For 11 crystals that contain sulfur, the table gives the band gaps as calculated with evGW0@r2SCAN in VASP. We take the structures from an earlier relaxation with r2SCAN. The formula gives the mean atomic mass, so no calculation enters it.

| crystal | band gap (eV) | mean atomic mass (u) |
|---|---|---|
| MgSnPbS3 (P3m1) | 0.569 | 74.40 |
| Cu2ZnSnS4 (I-4) | 0.871 | 54.93 |
| CdAg2SnS4 (Ama2) | 0.898 | 71.89 |
| Sr2Sb2S3O2 (C2/m) | 1.969 | 60.77 |
| Zn3HgS4 (P3m1) | 2.038 | 65.62 |
| Ga2InAg3S6 (C2/m) | 2.042 | 64.19 |
| TeSO6 (R-3) | 3.502 | 31.96 |
| Zn2BeSeS2 (P3m1) | 3.604 | 47.14 |
| ZnS (zinc blende) | 3.757 | 48.72 |
| LiInS2 (I-42d) | 3.975 | 46.47 |
| MgS (P4_2/mnm) | 5.467 | 28.18 |

For band gap, the values run between 0.569 eV for MgSnPbS3 and 5.467 eV for MgS. Most crystals that have a higher mean atomic mass show a smaller band gap. The tendency does not hold for Zn3HgS4 and Cu2ZnSnS4. With 65.62 u against 54.93 u, Zn3HgS4 has the higher mean atomic mass, yet its band gap (2.038 eV) is larger than that of Cu2ZnSnS4 (0.871 eV). We see the same break for ZnS compared with TeSO6. The mean atomic mass of ZnS is higher, at 48.72 u against 31.96 u for TeSO6, while its band gap is larger, at 3.757 eV against 3.502 eV. On average, the band gap comes to 0.779 eV for the 3 crystals that contain tin and to 3.294 eV for the rest.